Calculated here with LDA in PySCF 2.15.1: minimum direct gaps of 15 crystals of two elements, one row per crystal. Before these calculations, all crystal structures had been relaxed with PBE. Unlike the other columns, the mean atomic mass was not obtained from the calculations. It follows from the formula.

| crystal | mean atomic mass (u) | minimum direct gap (eV) |
|---|---|---|
| BN (wurtzite) | 12.4 | 8.16 |
| SiO2 (Fd-3m) | 20.0 | 5.94 |
| GeSe2 (Fdd2) | 76.9 | 1.31 |
| CuBr (zinc blende) | 71.7 | 0.20 |
| CuI (zinc blende) | 95.2 | 0.98 |
| AlAs (zinc blende) | 51.0 | 1.67 |
| BAs (zinc blende) | 42.9 | 3.32 |
| AlSb (zinc blende) | 74.4 | 1.27 |
| InP (zinc blende) | 72.9 | 0.19 |
| SnO2 (rutile) | 50.2 | 0.39 |
| CdS (NiAs type) | 72.2 | 0.18 |
| GeO2 (Fd-3m) | 34.9 | 2.46 |
| GaN (wurtzite) | 41.9 | 1.66 |
| AgBr (zinc blende) | 93.9 | 0.84 |
| AlP (zinc blende) | 29.0 | 2.89 |

Looking down the minimum direct gap column, the values run from 0.18 eV for CdS to 8.16 eV for BN. On the whole, minimum direct gap and mean atomic mass move in opposite directions. Where the minimum direct gap is larger, the mean atomic mass is mostly lower.

Compared with CdS, CuI has a larger minimum direct gap, 0.98 eV against 0.18 eV, and nevertheless a higher mean atomic mass, 95.2 u against 72.2 u. A further pair goes against the trend as well. Compared with CuBr, GeSe2 has the larger minimum direct gap, 1.31 eV against 0.20 eV, but its mean atomic mass, at 76.9 u, is higher than the 71.7 u of CuBr. As the varied element moves down its group (AlP 2.89 eV, AlAs 1.67 eV, AlSb 1.27 eV), the minimum direct gap drops at each step.